What follows is a table of 9 crystals with the rock-salt structure with their lattice parameter a and density of states near the Fermi level, each value calculated with PBE+SOC in the unnamed code.

```
crystal	a (Å)	DOS within 0.2 eV of the Fermi level (states/eV per atom)
YbTe	6.265	1.2
MoN	4.336	0.9
NbN	4.422	0.5
NbC	4.485	0.4
TaC	4.474	0.3
HfN	4.546	0.3
TiC	4.333	0.1
HfC	4.647	0.1
ScN	4.511	0.0
```

As far as this table goes, the density of states near the Fermi level shows no clear dependence on the lattice parameter a.